This file holds densities of states near the Fermi level for 14 crystals that contain oxygen. The values come from PBEsol calculations run in Quantum ESPRESSO 7.5. Mean atomic mass comes from the chemical formula, not from the calculations.

| crystal | mean atomic mass (u) | DOS within 0.2 eV of the Fermi level (states/eV per atom) |
|---|---|---|
| AlInO2 (R-3m) | 43 | 0.111 |
| Mg2SeSO2 (R3m) | 32 | 0.240 |
| NbSiGeO6 (P2) | 32 | 0.251 |
| SrVInO4 (I4mm) | 45 | 0.264 |
| ZrSi2O (Cmmm) | 41 | 0.330 |
| SrCdOsO4 (I4mm) | 65 | 0.378 |
| Na2CoGeO4 (P-3m1) | 30 | 0.380 |
| NbAlSe2O2 (Cmmm) | 52 | 0.394 |
| HfNbSnPbO6 (F-43m) | 69 | 0.412 |
| Zr2GaAgO6 (P4/mmm) | 46 | 0.459 |
| TaNbO4 (Cmmm) | 56 | 0.479 |
| RuPbO3 (Cmcm) | 71 | 0.538 |
| TiWO4 (Cmmm) | 49 | 0.583 |
| HfTaO4 (P4/mmm) | 71 | 0.709 |

HfTaO4 has the highest density of states near the Fermi level in the table, 0.709 states/eV per atom. AlInO2 has the lowest density of states near the Fermi level, 0.111 states/eV per atom. In most cases, the density of states near the Fermi level is higher where the mean atomic mass is higher. This is a tendency, not a rule. One exception is AlInO2. It has a higher mean atomic mass than Na2CoGeO4 (43 u against 30 u), but its density of states near the Fermi level is lower (0.111 states/eV per atom against 0.380 states/eV per atom).